The table below gives the Debye temperature and elastic constant C11 of 14 crystals that contain zinc, calculated with PET-OMat-S in UPET.

```
crystal,elastic Debye temperature (K),C11 (GPa)
Zn2Ni3O5 (R-3m),527.3,288.1
HfZnGa2N4 (I-42m),432.4,201.9
MnZnAlCu (P4mm),410.6,196.5
HfZn2Al (P4/mmm),341.9,162.4
ZnPd (P4/mmm),312.7,203.5
Zn4BeSe5 (I-4m2),291.4,105.1
Zn5Te2S3 (I-4m2),276.3,101.8
Zn2TeS (P-4m2),260.6,96.8
LiCe2ZnIn2 (P-6m2),237.6,87.7
Zn3HgSe4 (P-4m2),226.1,87.7
ZnCdHgSe3 (P3m1),187.6,71.5
LaZn (CsCl type),186.1,52.8
Zn3In2 (R-3m),169.4,78.3
La2ZnPd (P4/mmm),142.7,78.9
```

In most cases, going to a crystal with a higher elastic constant C11 also brings a higher Debye temperature. A counterexample is ZnPd, which has a higher elastic constant C11 than MnZnAlCu (203.5 GPa against 196.5 GPa) and still a Debye temperature that is lower (312.7 K against 410.6 K).

La2ZnPd and ZnCdHgSe3 likewise do not follow the tendency. With 78.9 GPa, La2ZnPd has the higher elastic constant C11 (compared with 71.5 GPa for ZnCdHgSe3), but the Debye temperature of La2ZnPd is lower, 142.7 K as opposed to 187.6 K. The elastic constant C11 runs from 52.8 GPa for LaZn up to 288.1 GPa for Zn2Ni3O5.